Computed change in volume per atom and gap between filled and empty levels across point defects in crystals that contain nitrogen

Using VASP 6.6.1 and SG4, we calculated the change in volume per atom and gap between filled and empty levels of 7 point defects in crystals that contain nitrogen, and the table that follows lists them for each crystal.

```
crystal  crystal structure                      defect  change in volume (%)  gap between filled and empty levels (eV)
LuYN2                P-3m1                     16.7% S                   6.4                                       0.0
AlGa7N8               P3m1                     4.17% C                   0.4                                       0.0
AlN               wurtzite  Cl-doped, cell of 72 atoms                   2.4                                       0.0
InN               wurtzite  Bi-doped, cell of 36 atoms                   1.5                                       0.2
Hf2CN4               P-3m1  Sn-doped, cell of 28 atoms                   0.8                                       1.6
Y2CN2O2           P6_3/mmc  Si-doped, cell of 42 atoms                   1.8                                       2.0
BN                wurtzite  As-doped, cell of 72 atoms                   3.2                                       3.7
```

The change in volume per atom is largest for LuYN2 with 16.7% S, at 6.4 %, and smallest for AlGa7N8 with 4.17% C, at 0.4 %. Knowing the gap between filled and empty levels of a crystal here tells you little about its change in volume per atom, since the two show no clear connection.